# Computed density of states near the Fermi level, mean nearest-neighbour distance and work function of films with (100) faces

This table collects density of states near the Fermi level, mean nearest-neighbour distance and work function for 12 films with (100) faces, each calculated with PBE in VASP 6.6.1.

```
crystal	crystal structure	film	DOS within 0.2 eV of the Fermi level (states/eV per atom)	mean nearest-neighbour distance (Å)	work function (eV)
Ti6CN5(100)	C2/m	13.6 Å	0.4	2.0753	3.0
TiNi(100)	Cmcm	5.6 Å	1.2	2.4686	3.1
Ni2PbSb3(100)	–	10 Å, Pb at the surface	0.6	2.5161	4.0
Mo3B2(100)	P4/mbm	9.0 Å	0.5	2.1240	4.4
WMoSi2As2(100)	–	8 Å, As at the surface	0.7	2.6293	4.8
NiPdSi2(100)	P2_1	13.6 Å	0.4	2.3772	4.8
TaNi3(100)	Pmmn	8.5 Å	0.7	2.5095	4.8
Cu2Pd5(100)	C2/m	10.9 Å	1.3	2.6284	4.9
Ni2Sb3P(100)	–	10 Å, P at the surface	0.4	2.3901	4.9
Pd3Pt2(100)	–	8 Å, Pd at the surface	2.0	2.7088	5.2
Pt2Si(100)	I4/mmm	7.9 Å	0.5	2.4541	5.2
RhIrO4(100)	Cmmm	12.8 Å	0.7	1.9661	6.4
```

As a rule, the entries with a larger mean nearest-neighbour distance are also those with a higher density of states near the Fermi level. Compare Ni2Sb3P(100) with RhIrO4(100). Ni2Sb3P(100) has the larger mean nearest-neighbour distance, 2.3901 Å against 1.9661 Å, and still its density of states near the Fermi level of 0.4 states/eV per atom is lower than the 0.7 states/eV per atom of RhIrO4(100). At the top of the range in mean nearest-neighbour distance stands Pd3Pt2(100) with 2.7088 Å. At the bottom stands RhIrO4(100) with 1.9661 Å. Similar mean nearest-neighbour distances (2.4686 Å for TiNi(100), 2.4541 Å for Pt2Si(100)) do not bring similar densities of states near the Fermi level here: 1.2 states/eV per atom against 0.5 states/eV per atom.